Listed below are 14 crystals of space group R3 with their maximum zone-centre phonon frequency without LO shift, minimum optical phonon frequency, mean nearest-neighbour distance and elastic constant C33, all calculated with MACE-MPA-0 using MACE.

\begin{tabular}{lrrrr}
\hline
crystal & max. phonon at Γ, no LO shift (cm⁻¹) & min. optical phonon at Γ (cm⁻¹) & mean nearest-neighbour distance (Å) & C33 (GPa) \\
\hline
In6SbAs4P & 290.74 & 45 & 2.65 & 100.67 \\
Ir4Si3Ge & 320.44 & 95 & 2.50 & 403.70 \\
Ni4Si3Ge & 351.48 & 126 & 2.37 & 230.14 \\
Ni4Sb3S5 & 311.18 & 95 & 2.35 & 165.04 \\
Y2GaInO6 & 584.41 & 131 & 2.10 & 201.31 \\
CaSc2SnO6 & 619.71 & 164 & 2.10 & 213.78 \\
SrAl2SnO6 & 702.73 & 137 & 1.97 & 269.36 \\
ScGa3O6 & 636.56 & 148 & 1.96 & 265.74 \\
NiSiBi2O6 & 710.26 & 88 & 1.96 & 171.62 \\
Nb2GeO6 & 902.00 & 36 & 1.92 & 83.78 \\
Si5SnC6 & 801.14 & 173 & 1.92 & 434.51 \\
VAlCo2O6 & 624.13 & 31 & 1.92 & 255.26 \\
Li2TaAsO6 & 825.20 & 173 & 1.91 & 294.00 \\
VAl3O6 & 674.87 & 216 & 1.89 & 354.26 \\
\hline
\end{tabular}

Si5SnC6 has the highest elastic constant C33 in the set, 434.51 GPa, while Nb2GeO6 has the lowest elastic constant C33, 83.78 GPa. In general, the elastic constant C33 is higher where the minimum optical phonon frequency is higher.

An exception appears when CaSc2SnO6 is compared with Ir4Si3Ge. With a minimum optical phonon frequency of 164 cm⁻¹ against 95 cm⁻¹, CaSc2SnO6 has the higher minimum optical phonon frequency, while its elastic constant C33 (213.78 GPa) is lower than that of Ir4Si3Ge (403.70 GPa). The 4 crystals that contain silicon have a mean elastic constant C33 of 309.99 GPa. The others have a mean elastic constant C33 of 220.32 GPa.